This table collects calculated mean nearest-neighbour distance, formation energy and maximum zone-centre phonon frequency without LO shift for 9 crystals that contain zirconium. The calculations used PET-OMat-S and were carried out in UPET 0.3.1. No calculation is needed for the mean atomic mass, which is fixed by the formula.

```
crystal        structure  mean nearest-neighbour distance (Å)  formation energy (eV/atom)  mean atomic mass (u)  max. phonon at Γ, no LO shift (cm⁻¹)
Zr2Pb3Se7         I4/mmm                                 2.75                      -0.700                113.07                                237.07
ZrPtGe2           Pmn2_1                                 2.61                      -0.573                107.89                                227.02
ZrPdGe      half-Heusler                                 2.67                      -0.779                 90.09                                205.93
Zr2NiAg           P4/mmm                                 2.83                      -0.190                 87.25                                170.76
Zr2Si3Pb            C2/m                                 2.62                      -0.426                 78.98                                374.65
ZrSiSnC             Pmm2                                 2.19                       0.328                 62.51                                783.28
ZrTi2NbSi4          Pmmm                                 2.63                      -0.473                 49.03                                384.71
ZrAlC2            P4/mmm                                 2.23                      -0.038                 35.56                                659.22
ZrAl8             I4/mmm                                 2.83                      -0.120                 34.12                                295.93
```

The maximum zone-centre phonon frequency without LO shift ranges from 170.76 cm⁻¹ for Zr2NiAg to 783.28 cm⁻¹ for ZrSiSnC. Crystals with a larger mean nearest-neighbour distance tend to have a lower maximum zone-centre phonon frequency without LO shift, though not without exception. One exception is ZrAl8 compared with ZrPdGe. Its mean nearest-neighbour distance of 2.83 Å exceeds the 2.67 Å of ZrPdGe, while its maximum zone-centre phonon frequency without LO shift of 295.93 cm⁻¹ is higher than the 205.93 cm⁻¹ of ZrPdGe. Likewise, ZrTi2NbSi4 has a larger mean nearest-neighbour distance than ZrPtGe2 (2.63 Å and 2.61 Å), while its maximum zone-centre phonon frequency without LO shift of 384.71 cm⁻¹ is higher than the 227.02 cm⁻¹ found for ZrPtGe2. Of the crystals listed, 3 contain silicon. Their mean maximum zone-centre phonon frequency without LO shift is 514.21 cm⁻¹, while the others average 299.32 cm⁻¹.